# Computed minimum direct gap, ionisation energy and electron affinity for a set of films with (100) faces

The table contains 7 films with (100) faces. For each crystal it shows the minimum direct gap, ionisation energy and electron affinity, calculated with HISS in the unnamed code. The crystal structures were relaxed beforehand with a different method, r2SCAN.

| crystal | crystal structure | film | minimum direct gap (eV) | ionisation energy (eV) | electron affinity (eV) |
|---|---|---|---|---|---|
| CaPdBN(100) | P4/nmm | 13.1 Å | 0.506 | 3.315 | 2.94 |
| RhP2(100) | P2_1/c | 15.8 Å | 0.583 | 5.768 | 5.33 |
| BaSrCa2Sb2O(100) | I4mm | 9.6 Å | 0.705 | 2.796 | 2.09 |
| MgNb2S4(100) | Pnnm | 5.7 Å | 0.796 | 4.495 | 3.70 |
| FeAsSe(100) | P2_1/c | 10.7 Å | 1.472 | 5.653 | 4.27 |
| Ag2S3(100) | Fdd2 | 12.0 Å | 2.362 | 6.441 | 4.08 |
| V2O5(100) | Pmmn | 5.3 Å | 4.744 | 10.108 | 5.41 |

The ionisation energy and the minimum direct gap tend to rise together: a higher ionisation energy usually goes with a larger minimum direct gap. RhP2(100) and MgNb2S4(100) do not follow this tendency. RhP2(100) has the higher ionisation energy (5.768 eV against 4.495 eV), but its minimum direct gap is smaller (0.583 eV against 0.796 eV). Of all crystals in the table, V2O5(100) has the largest minimum direct gap and CaPdBN(100) the smallest.